For 9 point defects in crystals that contain copper, maximum shift of a host atom and defect formation energy were calculated with PBEsol in VASP 6.6.1. The table sums up what came out.

| crystal | crystal structure | defect | max. shift of a host atom (Å) | defect formation energy (eV) |
|---|---|---|---|---|
| ScAlCu2O4 | P2/m | Cu-on-Al antisite, cell of 32 atoms | 0.17 | 6.220 |
| CeCu2Si2 | I4/mmm | Ce vacancy, cell of 24 atoms | 0.02 | 4.529 |
| CuRh2Se4 | spinel | Rh-on-Se antisite, cell of 28 atoms | 0.12 | 3.240 |
| CaCuP | P6_3/mmc | P interstitial, cell of 25 atoms | 1.05 | 1.552 |
| CrCuS2 | R3m | Cr interstitial, cell of 29 atoms | 0.53 | 1.483 |
| Na3CuO2 | Ibam | Na vacancy (4-fold site), cell of 23 atoms | 2.41 | 1.433 |
| AlCuBrN | I2_12_12_1 | Cu vacancy, +1.6% biaxial strain in the (001) plane, cell of 31 atoms | 0.09 | 1.222 |
| Al7Cu | C2/m | Al vacancy (site 3 of 4), cell of 23 atoms | 0.31 | 0.854 |
| Ti2AlCu | P4/mmm | N interstitial, cell of 33 atoms | 0.10 | -2.605 |

The maximum shift of a host atom is largest for the Na vacancy in Na3CuO2, at 2.41 Å, and smallest for the Ce vacancy in CeCu2Si2, at 0.02 Å. There is no obvious pattern connecting defect formation energy with maximum shift of a host atom in the table. Crystals that contain aluminium (4 of them) average 0.17 Å in maximum shift of a host atom, compared with 0.83 Å for the remainder. All defects here are neutral. Energies refer to atoms exchanged with the pure elements.